# Crystals that contain indium and their calculated net spin moment per atom and mean nearest-neighbour distance

For 6 crystals that contain indium, the net spin moment per atom and mean nearest-neighbour distance given in the table were obtained from PBE calculations performed with VASP.

```
crystal    structure  net moment per atom (μB)  mean nearest-neighbour distance (Å)
Li2DyIn      Heusler                      1.20                               3.0191
Ba2NdIn      Heusler                      1.11                               3.7748
Li2ErIn      Heusler                      0.65                               3.0174
MnAlInCo        Imma                      0.63                               2.6665
InCoAu2Sn       P3m1                      0.31                               2.7532
In2Co         I4/mmm                      0.25                               2.7271
```

A larger net spin moment per atom is mostly found in crystals whose mean nearest-neighbour distance is also larger. Not all pairs follow the trend. For Ba2NdIn, the mean nearest-neighbour distance is larger than for Li2DyIn (3.7748 Å against 3.0191 Å), while the net spin moment per atom of Ba2NdIn (1.11 μB) is smaller than that of Li2DyIn (1.20 μB).